### Elastic constant C13, elastic constant C11 and formation energy of crystals of space group P3m1 that contain germanium

For 6 crystals of space group P3m1 that contain germanium the table gives elastic constant C13, elastic constant C11 and formation energy. The numbers were calculated with PBE, run in GPAW 26.7.0.

```
crystal,C13 (GPa),C11 (GPa),formation energy (eV/atom)
Ti3Pt3SiGe2,101.23,252.0,-0.8771
MgGeN2,61.50,237.0,-0.3404
Ge4SnC,35.52,96.9,0.5193
Si3Ge2Sn,29.92,125.0,0.1008
Si7Ge5,25.55,161.7,0.0403
GeSn,24.52,76.6,0.0769
```

The formation energy spans from Ti3Pt3SiGe2, at -0.8771 eV/atom, to Ge4SnC, at 0.5193 eV/atom. As the elastic constant C11 goes up, the formation energy mostly goes down. Ge4SnC breaks this: its elastic constant C11 is higher than that of GeSn, 96.9 GPa against 76.6 GPa, yet its formation energy is higher, 0.5193 eV/atom against 0.0769 eV/atom. The mean formation energy is 0.2323 eV/atom for the 3 crystals that contain tin and -0.3924 eV/atom for all the others.